# Density of states near the Fermi level and maximum atomic spin moment of crystals of three elements from calculation

Using PySCF 2.15.1 with PW91, we calculated the density of states near the Fermi level and maximum atomic spin moment of 14 crystals of three elements, and the results are collected in the table. Before the calculations, each structure was relaxed with PBEsol. Unlike the other columns, the mean atomic mass comes directly from the formula, not from calculation.

```
crystal          structure  DOS within 0.2 eV of the Fermi level (states/eV per atom)  mean atomic mass (u)  max. spin moment of an atom (μB)
Gd2AuSn4             P-4m2                                                       0.45                   141                               7.1
Gd2AuBi4             P-4m2                                                       0.48                   192                               7.1
Gd2AuSb4             P-4m2                                                       0.44                   143                               7.1
Gd2AuAs4             P-4m2                                                       0.44                   116                               7.0
DyNiSb        half-Heusler                                                       2.43                   114                               5.1
NbCrPb               P-62m                                                       0.78                   117                               3.1
KErH2                P-3m1                                                       0.64                    52                               3.0
Fe2CoNi5            P4/mmm                                                       0.55                    58                               3.0
Mn2NCl               P-4m2                                                       0.64                    40                               2.8
NbCrN2              P4/mmm                                                       0.44                    43                               2.6
Mn3W3B4               Amm2                                                       0.49                    76                               2.2
LaCrGe3           P6_3/mmc                                                       0.34                    82                               1.7
VGe2Sn               P-4m2                                                       0.69                    79                               1.4
RuPbO3    cubic perovskite                                                       0.58                    71                               0.8
```

For Gd2AuAs4 and NbCrPb, the mean atomic mass hardly differs (116 u against 117 u), while the maximum atomic spin moment does (7.0 μB against 3.1 μB). Mean atomic mass and maximum atomic spin moment tend to rise together here: where the mean atomic mass is higher, the maximum atomic spin moment is usually larger too. For LaCrGe3 (mean atomic mass 82 u, maximum atomic spin moment 1.7 μB) and KErH2 (mean atomic mass 52 u, maximum atomic spin moment 3.0 μB), the tendency fails: the higher mean atomic mass belongs to LaCrGe3, yet its maximum atomic spin moment is smaller.